Crystals that contain palladium compared by bulk modulus, Young's modulus, transverse speed of sound and density

For each of 11 crystals that contain palladium the table gives bulk modulus, Young's modulus, transverse speed of sound and density from PBEsol calculations run in Quantum ESPRESSO 7.5.

```json
[
  {"crystal": "PdSiGe", "structure": "I-4m2", "bulk modulus (GPa)": 114, "Young's modulus (GPa)": 30.22, "transverse speed of sound (km/s)": 1.2, "density (g/cm³)": 6.806},
  {"crystal": "PdRuGe", "structure": "half-Heusler", "bulk modulus (GPa)": 195, "Young's modulus (GPa)": 149.63, "transverse speed of sound (km/s)": 2.3, "density (g/cm³)": 9.935},
  {"crystal": "LiPd", "structure": "WC type", "bulk modulus (GPa)": 95, "Young's modulus (GPa)": 103.07, "transverse speed of sound (km/s)": 2.4, "density (g/cm³)": 6.984},
  {"crystal": "ZnPd", "structure": "P4/mmm", "bulk modulus (GPa)": 175, "Young's modulus (GPa)": 164.10, "transverse speed of sound (km/s)": 2.4, "density (g/cm³)": 10.425},
  {"crystal": "SrPd5", "structure": "P6/mmm", "bulk modulus (GPa)": 131, "Young's modulus (GPa)": 148.34, "transverse speed of sound (km/s)": 2.4, "density (g/cm³)": 9.468},
  {"crystal": "LiScPd2", "structure": "P4/mmm", "bulk modulus (GPa)": 109, "Young's modulus (GPa)": 115.24, "transverse speed of sound (km/s)": 2.4, "density (g/cm³)": 7.276},
  {"crystal": "Ca4PdS6", "structure": "R-3c", "bulk modulus (GPa)": 49, "Young's modulus (GPa)": 58.70, "transverse speed of sound (km/s)": 2.6, "density (g/cm³)": 3.340},
  {"crystal": "AlPd", "structure": "CsCl type", "bulk modulus (GPa)": 172, "Young's modulus (GPa)": 150.76, "transverse speed of sound (km/s)": 2.7, "density (g/cm³)": 7.853},
  {"crystal": "Sc4NiPd3Sb4", "structure": "P-43m", "bulk modulus (GPa)": 113, "Young's modulus (GPa)": 144.00, "transverse speed of sound (km/s)": 2.8, "density (g/cm³)": 7.181},
  {"crystal": "PdRh3", "structure": "Cu3Au type", "bulk modulus (GPa)": 272, "Young's modulus (GPa)": 334.18, "transverse speed of sound (km/s)": 3.2, "density (g/cm³)": 12.486},
  {"crystal": "Be5Pd", "structure": "F-43m", "bulk modulus (GPa)": 154, "Young's modulus (GPa)": 322.50, "transverse speed of sound (km/s)": 5.4, "density (g/cm³)": 4.770}
]
```

In this table, a higher bulk modulus usually comes with a higher density. The tendency fails for Be5Pd compared with LiScPd2. Its bulk modulus is higher (154 GPa against 109 GPa), but its density is lower (4.770 g/cm³ against 7.276 g/cm³).